### Table of basal-plane Drude plasma energy, basal-plane product of resistivity and mean free path and volume per atom for crystals of three elements

For 6 crystals of three elements I ran PBEsol calculations in the unnamed code to get the basal-plane Drude plasma energy, basal-plane product of resistivity and mean free path and volume per atom. The values are in the table.

| crystal | structure | basal-plane Drude plasma energy (eV) | basal-plane product of resistivity and mean free path (×10⁻¹⁶ Ω m²) | volume per atom (Å³) |
|---|---|---|---|---|
| Nb2VN3 | P-6m2 | 1.880 | 40.9 | 9.94 |
| LiCd2P2 | I4/mmm | 2.371 | 60.4 | 20.35 |
| Ta3Ru2W | P4/mmm | 4.325 | 10.8 | 15.85 |
| NaTiO2 | R-3m | 4.702 | 8.3 | 10.34 |
| TaMoC2 | P-6m2 | 5.169 | 8.4 | 10.70 |
| VW2N3 | P-6m2 | 5.936 | 7.5 | 9.53 |

As a rough rule, a larger basal-plane product of resistivity and mean free path comes with a larger volume per atom in these crystals. I note Nb2VN3 as an exception. Against TaMoC2, it has the larger basal-plane product of resistivity and mean free path (40.9 ×10⁻¹⁶ Ω m² against 8.4 ×10⁻¹⁶ Ω m²), while its volume per atom is smaller (9.94 Å³ against 10.70 Å³). I get the smallest volume per atom for VW2N3 (9.53 Å³) and the largest volume per atom for LiCd2P2 (20.35 Å³).